Mean nearest-neighbour distance, surface energy and band gap for films that contain sodium

For 16 films that contain sodium, the table shows mean nearest-neighbour distance, surface energy and band gap. These are results of r2SCAN calculations run in the unnamed plane-wave code.

```
crystal           crystal structure    film  mean nearest-neighbour distance (Å)  surface energy (J/m²)  band gap (eV)
Na2LiRh3O6(010)                C2/m  14.1 Å                               2.0793                  2.023           0.18
NaAlO2(11-20)                  R-3m   5.7 Å                               1.9257                  1.420           4.45
NaTaO3(11-20)                   R3c   5.5 Å                               1.9726                  1.047           4.40
NaBiO3(11-20)                   R-3   8.4 Å                               2.1093                  1.016           1.35
Na2Be2O3(001)                P2_1/c   9.8 Å                               1.7741                  0.907           3.69
Na3VO4(100)                   I-42m   7.5 Å                               1.8879                  0.902           2.63
NaCrS2(11-20)                  R-3m   3.5 Å                               2.3977                  0.679           0.00
KNa2AsO4(100)                 I-42m   8.6 Å                               1.9526                  0.628           3.87
NaCdSb(010)                    Pnma   9.4 Å                               2.9396                  0.422           0.72
NaLiCl2(11-20)                 R-3m   5.6 Å                               2.5395                  0.385           5.13
Na3Bi(0001)                P6_3/mmc  11.2 Å                               3.2418                  0.371           0.00
NaPb3(111)               Cu3Au type  16.8 Å                               3.3321                  0.346           0.00
Na2CdSi(110)                  F-43m   4.9 Å                               2.7670                  0.315           0.00
ThNa2F6(10-10)                P-62m  10.4 Å                               2.2571                  0.312           7.24
KNaSe(110)             half-Heusler   5.2 Å                               2.9695                  0.215           2.43
Na4MgTe2Cl2(100)             I4/mmm   8.8 Å                               2.7632                  0.194           1.99
```

- As a rule, though with exceptions, a crystal with a larger mean nearest-neighbour distance here has a lower surface energy.
- Not every pair follows the tendency. NaCdSb(010) has a larger mean nearest-neighbour distance than ThNa2F6(10-10) (2.9396 Å and 2.2571 Å), but its surface energy is higher (0.422 J/m² and 0.312 J/m²).
- Na2LiRh3O6(010) is another exception. It has the larger mean nearest-neighbour distance (2.0793 Å against 1.7741 Å for Na2Be2O3(001)), yet its surface energy is higher, at 2.023 J/m² against 0.907 J/m².
- NaAlO2(11-20) (1.9257 Å) and KNa2AsO4(100) (1.9526 Å) are close in mean nearest-neighbour distance, yet their surface energy values, 1.420 J/m² and 0.628 J/m², differ clearly.
- The 7 crystals that contain oxygen have a mean surface energy of 1.135 J/m². The others average 0.360 J/m².
- At the top of the range in surface energy stands Na2LiRh3O6(010), with 2.023 J/m². At the bottom stands Na4MgTe2Cl2(100), with 0.194 J/m².